**Minimum direct gap, ionisation energy and electron affinity of films with (11-20) faces**

This page collects calculated values of minimum direct gap, ionisation energy and electron affinity for 7 films with (11-20) faces. All calculations were carried out in GPAW with PBE0@PBE. Before these calculations, all structures were relaxed with PBE.

| crystal | crystal structure | film | minimum direct gap (eV) | ionisation energy (eV) | electron affinity (eV) |
|---|---|---|---|---|---|
| ZnSiN2(11-20) | P3m1 | 6.1 Å | 3.4 | 6.8 | 3.4 |
| CsGeBr3(11-20) | R3m | 8.0 Å | 4.1 | 6.7 | 2.6 |
| BeCdTeSe(11-20) | P3m1 | 10.4 Å | 3.1 | 6.4 | 3.3 |
| MgPbSeS(11-20) | R3m | 8.1 Å | 3.4 | 6.1 | 2.7 |
| Ga3AlAs4(11-20) | P3m1 | 10.1 Å | 2.5 | 5.9 | 3.4 |
| Al4SbAs2P(11-20) | – | 8 Å, Sb at the surface | 2.6 | 5.9 | 3.6 |
| HfAlN2F(11-20) | P-6m2 | 6.6 Å | 1.9 | 5.4 | 3.5 |

Among the crystals listed, ZnSiN2(11-20) has the highest ionisation energy, at 6.8 eV, while HfAlN2F(11-20) has the lowest, at 5.4 eV. The ionisation energies and minimum direct gaps broadly follow each other: where the ionisation energy is higher, the minimum direct gap is mostly larger too. A case that does not fit is the comparison of ZnSiN2(11-20) (ionisation energy 6.8 eV, minimum direct gap 3.4 eV) with CsGeBr3(11-20) (ionisation energy 6.7 eV, minimum direct gap 4.1 eV), where the higher ionisation energy is accompanied by a smaller minimum direct gap. Averaged over the 3 crystals that contain aluminium, the ionisation energy is 5.7 eV. The remaining crystals average 6.5 eV.